Crystals of space group R-3m: formation energy, mean nearest-neighbour distance and density

For 14 crystals of space group R-3m we computed the formation energy, mean nearest-neighbour distance and density with PBE in Quantum ESPRESSO, and the results are collected in the table. The mean atomic mass in the table is not a result of the calculations but follows directly from the formula.

| crystal | mean atomic mass (u) | formation energy (eV/atom) | mean nearest-neighbour distance (Å) | density (g/cm³) |
|---|---|---|---|---|
| La4HfTi3O14 | 50 | −3.360 | 2.086 | 6.187 |
| NaSbF4 | 37 | −2.398 | 2.315 | 4.054 |
| Li2VCo3O8 | 26 | −1.622 | 1.911 | 4.687 |
| Mn3Fe2O5 | 36 | −1.083 | 2.181 | 5.636 |
| Zr3HfNi7Ge6 | 76 | −0.608 | 2.548 | 8.612 |
| Ti4C3 | 33 | −0.557 | 2.081 | 4.249 |
| TaCuN2 | 68 | −0.550 | 1.921 | 8.996 |
| Ta4WC5 | 97 | −0.478 | 2.222 | 14.543 |
| Ti2CrWC4 | 47 | −0.445 | 2.127 | 8.074 |
| CuAg3Br2Cl2 | 77 | −0.349 | 2.775 | 5.820 |
| LiY3Mg2Pd2 | 67 | −0.302 | 2.874 | 4.653 |
| K2Pb3P | 122 | −0.120 | 3.369 | 6.247 |
| Cu3Pt2 | 116 | −0.054 | 2.586 | 14.154 |
| Ni2PdPt | 105 | 0.004 | 2.633 | 12.924 |

If you compare two crystals from the table, the one with the higher mean atomic mass usually also has the larger mean nearest-neighbour distance. Compare TaCuN2 with NaSbF4. Although TaCuN2 has a higher mean atomic mass (68 u versus 37 u), its mean nearest-neighbour distance is smaller (1.921 Å versus 2.315 Å).

We see the same kind of deviation for Ta4WC5 relative to LiY3Mg2Pd2. Its mean atomic mass is higher (97 u, compared with 67 u for LiY3Mg2Pd2), and still its mean nearest-neighbour distance is smaller, at 2.222 Å as opposed to 2.874 Å. A similar mean atomic mass does not mean a similar mean nearest-neighbour distance. TaCuN2 and LiY3Mg2Pd2 have 68 u and 67 u for the mean atomic mass, but 1.921 Å and 2.874 Å for the mean nearest-neighbour distance. In the mean nearest-neighbour distance column the two ends are K2Pb3P and Li2VCo3O8: K2Pb3P has the largest mean nearest-neighbour distance with 3.369 Å, and Li2VCo3O8 the smallest mean nearest-neighbour distance with 1.911 Å. A word of caution: whether each of these crystals can be made is not something these calculations show. Some exist only on paper.